Crystals that contain nickel: calculated longitudinal speed of sound, Debye temperature, Poisson's ratio and bulk modulus

Gathered in the table are 9 crystals that contain nickel, together with their longitudinal speed of sound, Debye temperature, Poisson's ratio and bulk modulus as calculated with UPET using PET-OMat-S.

| crystal | longitudinal speed of sound (km/s) | elastic Debye temperature (K) | Poisson's ratio | bulk modulus (GPa) |
|---|---|---|---|---|
| In3Ni6CuAu2 (Pmm2) | 4.19 | 266.4 | 0.3483 | 117.93 |
| SrNiSi2O6 (C2/c) | 6.83 | 566.3 | 0.2576 | 110.20 |
| AlNiPdBi (Pmn2_1) | 3.86 | 226.0 | 0.3710 | 103.13 |
| Ti4NiPt3Si4 (P-43m) | 5.71 | 402.4 | 0.2954 | 159.62 |
| Zn2NiO3 (P-3m1) | 6.28 | 492.0 | 0.3299 | 173.06 |
| Co4Ni2Ru (Cm) | 5.67 | 469.7 | 0.2697 | 177.24 |
| Co2Ni (I4/mmm) | 5.77 | 486.6 | 0.2682 | 173.92 |
| Fe5Co2Ni3 (P2/m) | 5.26 | 394.0 | 0.3316 | 155.96 |
| Ni3PtAs8 (R-3) | 4.85 | 336.1 | 0.3013 | 116.95 |

In most of these crystals a higher Poisson's ratio is matched by a lower Debye temperature, although this holds as a tendency rather than a rule. One pair that goes against it is Zn2NiO3 and Ti4NiPt3Si4. Although Zn2NiO3 has the higher Poisson's ratio, 0.3299 compared with 0.2954, its Debye temperature of 492.0 K is higher than the 402.4 K of Ti4NiPt3Si4.